Calculated minimum direct gaps of crystals that contain rhodium

Using GPAW at the PBEsol level, we obtained the minimum direct gaps of 6 crystals that contain rhodium, as listed below. From the formula alone, the mean atomic mass is fixed, so it is not a computed result.

```
crystal    structure  mean atomic mass (u)  minimum direct gap (eV)
MnRh2O4       spinel                    46                     0.64
LaRhO3          Pnma                    58                     0.56
RhAgO2      P6_3/mmc                    61                     0.64
RhPSe          P2_13                    71                     1.45
Cs4CuRhC4      P-3m1                    75                     0.98
Cs4AuRhC4      P-3m1                    88                     0.86
```

The minimum direct gap ranges from 0.56 eV for LaRhO3 to 1.45 eV for RhPSe. A higher mean atomic mass is, for most entries, accompanied by a larger minimum direct gap. For Cs4AuRhC4 and RhPSe, the trend does not hold: the mean atomic mass is 88 u for Cs4AuRhC4 and 71 u for RhPSe, whereas the minimum direct gap is 0.86 eV and 1.45 eV, respectively, so the minimum direct gap of Cs4AuRhC4 is smaller. The 3 crystals that contain oxygen have a mean minimum direct gap of 0.61 eV, compared with 1.10 eV for the rest.